Poisson's ratio and Young's modulus of crystals of space group Amm2

This table gives calculated Poisson's ratio and Young's modulus for 13 crystals of space group Amm2. The method is PET-OMAD-S, and the calculations were done in UPET. The mean atomic mass is given for reference. It is derived from the formula, not computed.

| crystal | mean atomic mass (u) | Poisson's ratio | Young's modulus (GPa) |
|---|---|---|---|
| W2SiGe3 | 102.3 | 0.20 | 349.1 |
| WMoSi2Ge2 | 80.2 | 0.20 | 353.4 |
| HfTi3CN | 58.0 | 0.22 | 304.1 |
| InAuSn | 143.5 | 0.44 | 22.4 |
| Li2Nb3TeS6 | 51.0 | 0.34 | 59.5 |
| Sc3ZrB2C4 | 29.6 | 0.29 | 194.3 |
| Zn4Te3Se | 90.4 | 0.30 | 61.0 |
| Ca4InAuN2 | 62.5 | 0.29 | 67.0 |
| Zr2TiMoSi8 | 45.9 | 0.25 | 211.5 |
| La2Hg3Pt3 | 183.1 | 0.37 | 68.1 |
| Cd4Te3Se | 113.9 | 0.36 | 36.8 |
| Ti2Ru3MoSi3 | 64.3 | 0.31 | 239.5 |
| CsRbAg4I6 | 117.6 | 0.29 | 12.9 |

Of the crystals listed, 4 contain silicon. Their mean Poisson's ratio is 0.24, while the remaining crystals average 0.32. As a rule here, the Young's modulus is lower in crystals whose Poisson's ratio is higher. Compare La2Hg3Pt3 with CsRbAg4I6. With 0.37 against 0.29, La2Hg3Pt3 has the higher Poisson's ratio. Its Young's modulus, however, is higher, at 68.1 GPa against 12.9 GPa. Ti2Ru3MoSi3 and Ca4InAuN2 form a further exception. For Ti2Ru3MoSi3 the Poisson's ratio is 0.31 and for Ca4InAuN2 it is 0.29, so Ti2Ru3MoSi3 has the higher Poisson's ratio. Even so, the Young's modulus of Ti2Ru3MoSi3, 239.5 GPa, is higher than that of Ca4InAuN2, 67.0 GPa. Calculations of this kind do not show whether all of these crystals can be made. Some of them exist only on paper.